Distance to the site's neighbours, change in volume per atom and substitution energy for point defects in crystals that contain sulfur

The following 11 point defects in crystals that contain sulfur are listed with their distance to the site's neighbours, change in volume per atom and substitution energy, as calculated in UPET 0.3.1 with PET-OMat-S.

| crystal | crystal structure | defect | mean distance to neighbours (Å) | change in volume (%) | substitution energy (eV) |
|---|---|---|---|---|---|
| Li2S | Immm | Bi-doped, +3.6% biaxial strain in the (110) plane, cell of 24 atoms | 2.7239 | 2.58 | 4.41 |
| Mg3Se2S | Imm2 | In-doped, cell of 30 atoms | 2.6549 | 1.32 | 2.24 |
| AlTlS2 | P6_3/mmc | Mn-doped, cell of 32 atoms | 2.4363 | -0.13 | 1.23 |
| MgZn2CdS4 | R3m | In-doped, cell of 32 atoms | 2.5407 | 1.75 | 0.98 |
| CuAgS | Cmcm | Co-doped, +1.5% biaxial strain in the (001) plane, cell of 24 atoms | 2.2921 | 0.29 | 0.88 |
| MoSn3S8 | R-3m | Sb-doped, cell of 24 atoms | 2.6297 | 0.33 | 0.34 |
| CrCuS2 | R3m | Cl-doped, cell of 28 atoms | 2.4550 | 0.96 | 0.22 |
| Ti2CuS4 | spinel | Ga-doped, cell of 28 atoms | 2.2997 | 1.42 | 0.09 |
| K2S | antifluorite | Cl-doped, cell of 24 atoms | 3.4110 | 2.57 | -0.25 |
| NiCuS2 | P3m1 | Mn-doped, cell of 36 atoms | 2.3009 | 0.69 | -0.36 |
| CdHgTeS | P-4m2 | Cl-doped, cell of 32 atoms | 3.0257 | 1.96 | -0.83 |

Change in volume per atom ranges from -0.13 % for Mn-doped AlTlS2 to 2.58 % for Bi-doped Li2S. The table shows a tendency toward a larger change in volume per atom in crystals with a larger distance to the site's neighbours. Against the tendency: distance to the site's neighbours 2.6297 Å for Sb-doped MoSn3S8 and 2.2997 Å for Ga-doped Ti2CuS4, change in volume per atom 0.33 % and 1.42 %. The change in volume per atom of Sb-doped MoSn3S8 is thus smaller despite its larger distance to the site's neighbours. The distance to the site's neighbours of Mn-doped AlTlS2 (2.4363 Å) is close to that of Cl-doped CrCuS2 (2.4550 Å). Their changes in volume per atom differ clearly: -0.13 % against 0.96 %.

Charge state: neutral. Reference for atoms added or removed: the pure elements.